**Table of mean nearest-neighbour distance and band gap for crystals of space group I-4**

11 crystals of space group I-4 were calculated with PBE in VASP. The table gives their mean nearest-neighbour distance and band gap.

```
crystal     mean nearest-neighbour distance (Å)  band gap (eV)
Mg4NbInO8                                  1.91          2.676
MgCu2SnS4                                  2.36          0.289
ZrZnCu2S4                                  2.35          1.084
Zn2SiGeP4                                  2.31          1.168
Mg2GeSe4                                   2.47          1.474
Li2CdSiS4                                  2.28          3.138
LaLuNb2O8                                  1.97          3.908
MgCu2PbTe4                                 2.67          0.000
LaScNb2O8                                  1.96          3.464
LiZnPS4                                    2.16          2.729
Cu2HgSnS4                                  2.37          0.000
```

A larger band gap tends to go with a smaller mean nearest-neighbour distance in this set. The trend breaks for Mg2GeSe4 and MgCu2SnS4. Although the band gap of Mg2GeSe4 is larger, at 1.474 eV against 0.289 eV, its mean nearest-neighbour distance of 2.47 Å is larger than the 2.36 Å of MgCu2SnS4. Likewise, Li2CdSiS4 has a larger band gap than Mg4NbInO8, with 3.138 eV against 2.676 eV, but a larger mean nearest-neighbour distance, with 2.28 Å against 1.91 Å. Mean band gap: 0.343 eV for the 4 entries that contain copper, 2.651 eV for the rest.

With PBE, calculated band gaps tend to fall below the measured values.